We calculated the distance to the site's neighbours, change in volume per atom and maximum gap near the Fermi level of 19 silicon-doped crystals using PBE as implemented in Quantum ESPRESSO 7.5. The table below collects the values.

<table>
<tr><th>crystal</th><th>crystal structure</th><th>defect</th><th>mean distance to neighbours (Å)</th><th>change in volume (%)</th><th>max. gap near the Fermi level (eV)</th></tr>
<tr><td>AlF3</td><td>Cmcm</td><td>Si-doped, cell of 24 atoms</td><td>1.89</td><td>2.304</td><td>5.16</td></tr>
<tr><td>NaAlO2</td><td>R-3m</td><td>Si-doped, +1.2% biaxial strain in the (0001) plane, cell of 28 atoms</td><td>1.87</td><td>2.461</td><td>4.06</td></tr>
<tr><td>ZrHfGe2O8</td><td>I-4</td><td>Si-doped, cell of 24 atoms</td><td>1.68</td><td>-1.523</td><td>3.97</td></tr>
<tr><td>C</td><td>diamond</td><td>Si-doped, cell of 54 atoms</td><td>1.73</td><td>3.047</td><td>3.80</td></tr>
<tr><td>NaNO3</td><td>R32</td><td>Si-doped, cell of 45 atoms</td><td>1.58</td><td>2.498</td><td>2.82</td></tr>
<tr><td>AlGa2InO6</td><td>R3</td><td>Si-doped, cell of 40 atoms</td><td>1.84</td><td>0.203</td><td>2.26</td></tr>
<tr><td>Ge3N4</td><td>P6_3/m</td><td>Si-doped, cell of 28 atoms</td><td>1.76</td><td>-1.495</td><td>2.08</td></tr>
<tr><td>Li2CN2</td><td>I4/mmm</td><td>Si-doped, cell of 45 atoms</td><td>1.74</td><td>5.180</td><td>2.03</td></tr>
<tr><td>AlInP2</td><td>R3m</td><td>Si-doped, cell of 28 atoms</td><td>2.30</td><td>-2.601</td><td>1.41</td></tr>
<tr><td>Sc3GaN4</td><td>Pmm2</td><td>Si-doped, cell of 32 atoms</td><td>2.01</td><td>-0.488</td><td>1.27</td></tr>
<tr><td>ScAlN2</td><td>C2/m</td><td>Si-doped, cell of 24 atoms</td><td>2.07</td><td>0.525</td><td>1.17</td></tr>
<tr><td>YGa6InN8</td><td>P-42m</td><td>Si-doped, cell of 32 atoms</td><td>1.81</td><td>-0.418</td><td>1.14</td></tr>
<tr><td>SnO2</td><td>P4_2/mnm</td><td>Si-doped, cell of 24 atoms</td><td>1.87</td><td>-4.719</td><td>0.80</td></tr>
<tr><td>GaInN2</td><td>R-3m</td><td>Si-doped, cell of 28 atoms</td><td>1.98</td><td>0.410</td><td>0.49</td></tr>
<tr><td>BaCd2P2</td><td>P-3m1</td><td>Si-doped, cell of 30 atoms</td><td>2.69</td><td>0.491</td><td>0.47</td></tr>
<tr><td>Ga3InN4</td><td>P3m1</td><td>Si-doped, cell of 32 atoms</td><td>1.83</td><td>-0.482</td><td>0.38</td></tr>
<tr><td>AlBAs2</td><td>R3m</td><td>Si-doped, cell of 28 atoms</td><td>2.48</td><td>3.340</td><td>0.30</td></tr>
<tr><td>Y2ScInN4</td><td>Pmmm</td><td>Si-doped, cell of 32 atoms</td><td>2.63</td><td>5.664</td><td>0.29</td></tr>
<tr><td>AlGaIn2N4</td><td>P3m1</td><td>Si-doped, cell of 32 atoms</td><td>1.85</td><td>-0.234</td><td>0.23</td></tr>
</table>

At one end of the range was Si-doped Y2ScInN4, with a change in volume per atom of 5.664 %. At the other was Si-doped SnO2, with -4.719 %. The changes in volume per atom did not follow the distances to the site's neighbours in any evident way.